I calculated the band gap and density of 19 crystals of three elements with PBE+D3(BJ) in CP2K 2026.2, and the table below lists the results. Unlike the other columns, the mean atomic mass is not computed but read off the formula.

```
crystal          structure  band gap (eV)  density (g/cm³)  mean atomic mass (u)
NaPO2                 Imm2           1.99             2.31                  21.5
CaHF          half-Heusler           4.66             2.50                  20.0
Li3SI                   R3           3.66             2.97                  36.0
Al4PN3               P-43m           0.00             2.99                  22.6
Ca4PI5              I4/mmm           2.25             3.53                  82.6
MgGeO2              P2_1/m           1.96             3.87                  32.2
RbMgF3    cubic perovskite           7.12             4.02                  33.4
Al5Sb4As               R3m           0.49             4.14                  69.7
In4AsP3                R3m           0.18             4.90                  78.4
In2AsP               P-4m2           0.00             5.12                  83.9
Cd2SeS              Pmn2_1           0.73             5.12                  84.0
AlIn5As6                Cm           0.00             5.25                  87.6
GaInAs2               P3m1           0.00             5.36                  83.6
BPTe4                 I222           0.00             5.44                  92.0
CaMg2Bi2             P-3m1           0.60             5.68                 101.3
BiSCl                 Pnma           1.70             6.01                  92.2
InCuO2                P3m1           0.00             6.17                  52.6
Zn3SbN               Pm-3m           0.00             7.13                  66.4
GePb4C3               Amm2           0.00             8.61                 117.2
```

The 3 crystals that contain magnesium have a mean band gap of 3.23 eV, the others one of 0.98 eV. The band gap and the density tend to move in opposite directions in this table, although a few rows break the pattern. BiSCl and Al4PN3 do not fit the trend: band gap 1.70 eV against 0.00 eV, yet density 6.01 g/cm³ against 2.99 g/cm³, so the density of BiSCl is higher. Band gaps from PBE+D3(BJ) are usually smaller than measured ones.